**Calculated Young's modulus and elastic constant C33 of crystals that contain silicon**

For 17 crystals that contain silicon we compute the Young's modulus and elastic constant C33 with MACE-MPA-0 in MACE 0.3.16. The table gives the values.

| crystal | Young's modulus (GPa) | C33 (GPa) |
|---|---|---|
| Ni2PtSi6 (I4/mmm) | 88.62 | 206 |
| Si5SnC6 (R3) | 324.90 | 435 |
| Si7Sn5 (P3m1) | 70.33 | 129 |
| Hf2NbSiC4 (P3m1) | 106.25 | 221 |
| Si3C (R-3m) | 91.17 | 158 |
| Ba2CrSi2O8 (P4bm) | 89.28 | 103 |
| HfTaSi2 (P4/mmm) | 182.68 | 349 |
| NbSi4C5 (R3m) | 263.18 | 365 |
| NbSi6C7 (R3m) | 318.98 | 437 |
| Ni2Ir3RuSi3 (P3m1) | 103.71 | 206 |
| TaSi3Ge4 (P-4m2) | 64.28 | 108 |
| Zn3SiO5 (P4/nmm) | 139.33 | 234 |
| SiGeO4 (P-42_1m) | 406.33 | 592 |
| Ru7Si4 (P-6m2) | 142.33 | 283 |
| ZrZnSi (P-62m) | 149.56 | 206 |
| Si4Pb (I-4m2) | 68.24 | 92 |
| Hf3W2Si3 (P6_3/mcm) | 251.51 | 459 |

Among the crystals, SiGeO4 reaches the highest Young's modulus with 406.33 GPa, while TaSi3Ge4 shows the lowest Young's modulus with 64.28 GPa. The elastic constant C33 and the Young's modulus tend to move together: where the elastic constant C33 is higher, the Young's modulus is usually higher too. A comparison of Ni2PtSi6 and Si3C runs against this tendency. Ni2PtSi6 has the higher elastic constant C33 of the two (206 GPa against 158 GPa), while its Young's modulus (88.62 GPa) is lower than that of Si3C (91.17 GPa). A further exception appears for Si7Sn5 and Ba2CrSi2O8. Although Si7Sn5 has the higher elastic constant C33, with 129 GPa against 103 GPa for Ba2CrSi2O8, the calculation gives Si7Sn5 a Young's modulus of 70.33 GPa, which is lower than the 89.28 GPa of Ba2CrSi2O8.